### Table of electron affinity, minimum direct gap and ionisation energy for sheets that contain selenium

For 10 sheets that contain selenium, electron affinity, minimum direct gap and ionisation energy were computed using PBE in VASP 6.6.1, and the results are collected below.

```
crystal        electron affinity (eV)  minimum direct gap (eV)  ionisation energy (eV)
Bi5SbSe9                         5.07                    0.961                    5.83
Hf3Se2S4                         5.02                    1.096                    5.95
Ta2NiSe5                         4.92                    0.205                    5.11
GeBiSbSe4                        4.77                    1.028                    5.56
Bi2Sb2Te3SeS2                    4.76                    0.886                    5.40
Bi6Te6Se2S                       4.59                    1.261                    5.47
InCuSe2                          4.26                    0.983                    5.24
Bi2Se2O                          4.26                    1.112                    5.31
Bi2SeS2                          3.82                    1.382                    5.10
P2SeS2                           3.66                    2.350                    5.89
```

In general, the electron affinity falls as the minimum direct gap rises, with a few departures. Compare Hf3Se2S4 with Bi2Sb2Te3SeS2. The minimum direct gap of Hf3Se2S4 is 1.096 eV, that of Bi2Sb2Te3SeS2 0.886 eV, and yet the electron affinity of Hf3Se2S4 (5.02 eV) is larger than that of Bi2Sb2Te3SeS2 (4.76 eV).

Bi5SbSe9 is a further exception: its minimum direct gap of 0.961 eV is larger than the 0.205 eV of Ta2NiSe5, yet its electron affinity, 5.07 eV, is larger than that of Ta2NiSe5 (4.92 eV). Between Ta2NiSe5 (0.205 eV) and P2SeS2 (2.350 eV) lies the whole spread of minimum direct gap in this table. Averaged over the 5 crystals that contain sulfur, the minimum direct gap is 1.395 eV, against 0.858 eV for the rest.